## Calculated ionisation energy, minimum direct gap and electron affinity of films that contain aluminium

For 6 films that contain aluminium, the ionisation energy, minimum direct gap and electron affinity given in the table were obtained from HSE06 calculations performed with VASP. The crystal structures used in these calculations had previously been relaxed at the PBEsol level.

```
crystal,crystal structure,film,ionisation energy (eV),minimum direct gap (eV),electron affinity (eV)
AlSb(110),zinc blende,13.1 Å,5.3,1.884,4.04
AlIn2SbAs2(010),Imm2,8.7 Å,5.1,1.420,3.74
AlInBAs3(100),Imm2,3.8 Å,4.8,1.284,3.56
AlN(110),rock salt,21.5 Å,5.4,2.419,2.99
Sc2Al5In3N10(11-20),–,"8 Å, Sc at the surface",4.9,2.713,2.24
LiAlO2(001),P4_12_12,11.0 Å,7.5,5.498,2.01
```

The largest minimum direct gap in the table is found for LiAlO2(001), at 5.498 eV, and the smallest for AlInBAs3(100), at 1.284 eV. Across the table, the electron affinity generally runs opposite to the minimum direct gap: where the minimum direct gap is larger, the electron affinity is usually smaller. Not all pairs follow the trend. For AlSb(110), the minimum direct gap is larger than for AlInBAs3(100) (1.884 eV against 1.284 eV), while the electron affinity of AlSb(110) (4.04 eV) is larger than that of AlInBAs3(100) (3.56 eV).